Results for crystals of space group P-3m1 that contain fluorine: lattice parameter c, density and volume per atom

You'll find 6 crystals of space group P-3m1 that contain fluorine listed below together with their lattice parameter c, density and volume per atom, each calculated with CHGNet 0.3.0 using the chgnet package.

```
crystal   c (Å)  density (g/cm³)  volume per atom (Å³)
K2SnF6   4.8784            3.412                 16.81
Li2MnF6  4.5136            3.119                 10.81
Tl2SnF6  5.0526            6.336                 18.68
Rb2SnF6  5.0386            4.021                 18.52
Ba2NF    6.9729            5.360                 23.83
Cs2SnF6  5.3083            4.360                 21.09
```

Of all the crystals here, Tl2SnF6 has the highest density (6.336 g/cm³) and Li2MnF6 the lowest (3.119 g/cm³). Broadly, the higher the density, the larger the volume per atom, though the rule is not strict. There are exceptions, such as Tl2SnF6 compared with Ba2NF. The density is higher for Tl2SnF6, at 6.336 g/cm³ rather than 5.360 g/cm³, and yet the volume per atom is smaller, at 18.68 Å³ rather than 23.83 Å³. Remember that density equals mean atomic mass divided by volume per atom. In units of u and Å³, the quotient times 1.6605 is the density in g/cm³.